For 15 crystals that contain selenium, the formation energy, mean nearest-neighbour distance and density listed here come from calculations with r2SCAN+rVV10, carried out in VASP 6.6.1.

| crystal | structure | formation energy (eV/atom) | mean nearest-neighbour distance (Å) | density (g/cm³) |
|---|---|---|---|---|
| ZnSe | zinc blende | -0.82 | 2.4448 | 5.3 |
| CuAgHgSiSe4 | I-4 | -0.31 | 2.3994 | 6.2 |
| HfMoTeSe3 | P3m1 | -0.81 | 2.6387 | 7.4 |
| SnSeS | P-3m1 | -0.52 | 2.6272 | 5.2 |
| HfPtSe4 | P-3m1 | -1.00 | 2.5885 | 8.1 |
| TiMo3Se4S4 | Pmm2 | -0.94 | 2.4683 | 5.5 |
| Ge3Sb2Te4Se2 | R3m | -0.09 | 2.8370 | 6.1 |
| Sn4SeS3 | P1 | -0.53 | 2.6301 | 5.3 |
| Se2C | P4_2/mnm | 0.70 | 1.6941 | 3.1 |
| PtSn4Se10 | P-3m1 | -0.44 | 2.6751 | 6.4 |
| Sn3TeSe2 | C2/c | -0.37 | 2.9874 | 6.2 |
| NbMoSe3S | P3m1 | -0.92 | 2.5241 | 6.1 |
| Pb8Se7S | Pmmm | -0.70 | 3.0380 | 8.2 |
| CdGeSe2 | P4mm | -0.08 | 2.7281 | 6.0 |
| GaSbTe2Se | R3m | -0.24 | 2.8402 | 6.2 |

No consistent relation between the formation energy and the density emerges from these values. HfPtSe4 has the lowest formation energy in the table (-1.00 eV/atom), and Se2C the highest (0.70 eV/atom).